The following table contains calculated band gap and surface energy for 9 films that contain bismuth. The calculations were done with PBE in VASP 6.6.1.

\begin{tabular}{lrrrr}
\hline
crystal & crystal structure & film & band gap (eV) & surface energy (J/m²) \\
\hline
AgBiAsI(11-20) & P3m1 & 8.5 Å & 0.63 & 0.24 \\
Na6BiSb(11-20) & P-6m2 & 10.9 Å & 0.28 & 0.32 \\
Ga5BiSb4(11-20) & R3m & 4.4 Å & 0.85 & 0.32 \\
ZnSnBi2(11-20) & R3m & 9.4 Å & 0.00 & 0.34 \\
Bi4Te3(11-20) & R-3m & 6.7 Å & 0.00 & 0.37 \\
LaBi(001) & rock salt & 10.0 Å & 0.00 & 0.45 \\
AgBiS2(11-20) & R-3m & 6.1 Å & 0.00 & 0.55 \\
YbBiSb(010) & Amm2 & 6.9 Å & 0.00 & 0.69 \\
LuScPt2Bi2(11-20) & R3m & 9.3 Å & 0.00 & 0.97 \\
\hline
\end{tabular}

The surface energy ranges from 0.24 J/m² for AgBiAsI(11-20) to 0.97 J/m² for LuScPt2Bi2(11-20). Crystals with a higher surface energy tend to have a smaller band gap, although the trend is not without exceptions. This does not hold for Ga5BiSb4(11-20) and AgBiAsI(11-20). Although the surface energy of Ga5BiSb4(11-20) is higher (0.32 J/m² compared with 0.24 J/m²), its band gap of 0.85 eV is larger than the 0.63 eV of AgBiAsI(11-20).